Calculations with HSE06 in VASP 6.6.1 provided the band gap and electron affinity of the 13 single layers collected in the following table. Prior to these calculations, the structures were relaxed with PBE.

| crystal | band gap (eV) | electron affinity (eV) |
|---|---|---|
| CuBr | 3.169 | 3.235 |
| SrCa3Cd4Br16 | 4.551 | 3.728 |
| SnPbI4 | 2.812 | 3.793 |
| PtTe2 | 1.139 | 4.005 |
| ZnHgI4 | 2.946 | 4.018 |
| BiSb3Te6 | 1.069 | 4.369 |
| ZnHgCl4 | 3.798 | 4.601 |
| CdHgI4 | 2.215 | 4.717 |
| Hf3TeSe5 | 0.847 | 4.733 |
| GeBiSbS4 | 1.535 | 4.747 |
| Hf4TeSe4S3 | 0.706 | 4.796 |
| PtSnTe4 | 0.395 | 4.840 |
| PtPbSe4 | 0.491 | 5.426 |

In general, the band gap tends to be smaller where the electron affinity is larger. ZnHgCl4 and SnPbI4 do not follow the tendency. The electron affinity is 4.601 eV for ZnHgCl4 and 3.793 eV for SnPbI4, so larger for ZnHgCl4, while the band gap of ZnHgCl4 (3.798 eV) is larger than that of SnPbI4 (2.812 eV). Another exception concerns CdHgI4, whose electron affinity of 4.717 eV is larger than the 4.005 eV of PtTe2, while its band gap of 2.215 eV is nonetheless larger than the 1.139 eV of PtTe2. Among the crystals in the table, SrCa3Cd4Br16 has the largest band gap, at 4.551 eV, and PtSnTe4 has the smallest band gap, at 0.395 eV. Although the electron affinity of SrCa3Cd4Br16 (3.728 eV) is close to that of SnPbI4 (3.793 eV), the two crystals differ markedly in band gap: 4.551 eV against 2.812 eV. On average, the band gap is 0.831 eV for the 5 crystals that contain tellurium and 2.690 eV for the others.